# Calculated volume per atom and density of crystals that contain hafnium

This table holds volume per atom and density of 8 crystals that contain hafnium, all worked out by calculation in VASP 6.6.1 with PBE+D3(BJ).

```
crystal	structure	volume per atom (Å³)	density (g/cm³)
HfF4	P2/c	12.267	6.89
HfVPtSe6	P3m1	21.386	7.75
Hf5Se4S6	P-3m1	22.594	6.86
HfTiTeSe2S	P3m1	23.057	6.53
HfSn3Se4S4	Cm	24.011	5.64
ZrHf3Se8	C2/m	24.245	7.18
HfSn2Se6	C2/m	25.376	6.47
ZrHfBr8	P2	32.189	4.69
```

Crystals with a larger volume per atom mostly have a lower density. ZrHf3Se8 and Hf5Se4S6 are an exception. The volume per atom of ZrHf3Se8, 24.245 Å³, exceeds that of Hf5Se4S6, 22.594 Å³, yet the density of ZrHf3Se8 is higher: 7.18 g/cm³ against 6.86 g/cm³. The atoms of ZrHf3Se8 take up more room than those of Hf5Se4S6, yet ZrHf3Se8 is denser. The reason is mass. Its atoms average 104.87 u, against 93.38 u for Hf5Se4S6, and density is mean atomic mass divided by volume per atom. The density ranges from 4.69 g/cm³ for ZrHfBr8 to 7.75 g/cm³ for HfVPtSe6. HfSn3Se4S4 and ZrHf3Se8 have nearly the same volume per atom (24.011 Å³ and 24.245 Å³) but clearly different density: 5.64 g/cm³ against 7.18 g/cm³.